For 13 crystals that contain selenium, we calculate the mean nearest-neighbour distance and formation energy with PET-OMat-S, running the calculations in UPET, and collect the results in the table below.

```json
[
  {"crystal": "Ga4Si2SeS", "structure": "I-4", "mean nearest-neighbour distance (Å)": 2.434, "formation energy (eV/atom)": -0.255},
  {"crystal": "AlSe", "structure": "I4/mmm", "mean nearest-neighbour distance (Å)": 2.514, "formation energy (eV/atom)": -0.544},
  {"crystal": "Mg5CdSe6", "structure": "Cm", "mean nearest-neighbour distance (Å)": 2.602, "formation energy (eV/atom)": -1.147},
  {"crystal": "Cd3HgSe4", "structure": "Pc", "mean nearest-neighbour distance (Å)": 2.691, "formation energy (eV/atom)": -0.514},
  {"crystal": "Zn3Hg3Te5Se", "structure": "P3m1", "mean nearest-neighbour distance (Å)": 2.709, "formation energy (eV/atom)": -0.300},
  {"crystal": "CsTaSe3", "structure": "P6_3mc", "mean nearest-neighbour distance (Å)": 2.743, "formation energy (eV/atom)": -1.004},
  {"crystal": "Sn2Sb2Se5", "structure": "Cm", "mean nearest-neighbour distance (Å)": 2.768, "formation energy (eV/atom)": -0.312},
  {"crystal": "Sc3Ge2SbTe4Se4", "structure": "C222", "mean nearest-neighbour distance (Å)": 2.814, "formation energy (eV/atom)": -0.737},
  {"crystal": "Cd5Te4Se", "structure": "C2/m", "mean nearest-neighbour distance (Å)": 2.942, "formation energy (eV/atom)": -0.321},
  {"crystal": "Sn2SeS", "structure": "Fd-3m", "mean nearest-neighbour distance (Å)": 2.957, "formation energy (eV/atom)": -0.428},
  {"crystal": "Ge2SnTe2Se", "structure": "P-3m1", "mean nearest-neighbour distance (Å)": 2.972, "formation energy (eV/atom)": -0.173},
  {"crystal": "Pb6Te3Se2S", "structure": "Pmm2", "mean nearest-neighbour distance (Å)": 3.094, "formation energy (eV/atom)": -0.466},
  {"crystal": "Pb5Te2Se2S", "structure": "R3m", "mean nearest-neighbour distance (Å)": 3.125, "formation energy (eV/atom)": -0.490}
]
```

This set of crystals reveals no clear connection between the mean nearest-neighbour distance and the formation energy. Similar mean nearest-neighbour distances do not guarantee similar formation energies. CsTaSe3 has 2.743 Å and −1.004 eV/atom, while Sn2Sb2Se5 has 2.768 Å and −0.312 eV/atom. On average, the formation energy comes to −0.304 eV/atom for the 3 crystals that contain tin and to −0.578 eV/atom for the rest.